# Formation energy and lattice parameter a for a set of crystals of space group Fd-3m that contain boron

Listed here are the formation energy and lattice parameter a of 10 crystals of space group Fd-3m that contain boron. All values were obtained from PBE calculations run in VASP 6.6.1.

```
crystal    formation energy (eV/atom)   a (Å)
Cr6Fe6B                          0.13  10.442
Cr4Co2B                          0.08  10.639
Mn2FeMo3B                       -0.05  11.179
Co6Mo6B                         -0.06  10.889
Nb4Co2B                         -0.18  11.810
V4Co2B                          -0.18  10.976
Ti3NbFe2B                       -0.18  11.602
Er3ZnNi2B                       -0.24  12.725
Ta4Co2B                         -0.28  11.755
Ti3Ni3B                         -0.39  11.262
```

The lowest formation energy is obtained for Ti3Ni3B (-0.39 eV/atom) and the highest formation energy for Cr6Fe6B (0.13 eV/atom). Lattice parameter a and formation energy run roughly against each other: the crystals with a larger lattice parameter a mostly have a lower formation energy. Exceptions exist, such as Nb4Co2B compared with Ti3Ni3B. The lattice parameter a of Nb4Co2B (11.810 Å) is larger than that of Ti3Ni3B (11.262 Å), but its formation energy (-0.18 eV/atom) is higher than -0.39 eV/atom.